For 7 crystals of space group P4_2/mnm, the table gives the volume per atom and maximum atomic spin moment as we calculate them with PBE, using VASP. The formula alone gives the mean atomic mass, so this column is not a calculated result.

| crystal | volume per atom (Å³) | mean atomic mass (u) | max. spin moment of an atom (μB) |
|---|---|---|---|
| ZrMn4Si2 | 12.86 | 52.45 | 0.00 |
| ZrFe4P2 | 12.24 | 53.79 | 1.35 |
| YFe4As2 | 14.41 | 66.02 | 1.91 |
| ZrFe4As2 | 13.60 | 66.35 | 1.76 |
| HfCo4P2 | 11.88 | 68.02 | 0.29 |
| ZrFe4Sb2 | 16.01 | 79.73 | 2.12 |
| HfNi4Ge2 | 13.34 | 79.79 | 0.00 |

Down the group, the maximum atomic spin moment grows step by step: ZrFe4P2 1.35 μB, ZrFe4As2 1.76 μB, ZrFe4Sb2 2.12 μB. Sorting the rows by volume per atom shows that the maximum atomic spin moment mostly grows along with it, so a larger volume per atom tends to mean a larger maximum atomic spin moment.

HfNi4Ge2 and ZrFe4P2 go against this tendency. The volume per atom of HfNi4Ge2 is larger (13.34 Å³ against 12.24 Å³), yet its maximum atomic spin moment is smaller (0.00 μB against 1.35 μB). The 4 crystals that contain iron have a mean maximum atomic spin moment of 1.79 μB, the others one of 0.10 μB.

Calculated with PBE, volumes tend to exceed measured ones slightly, and densities fall slightly short.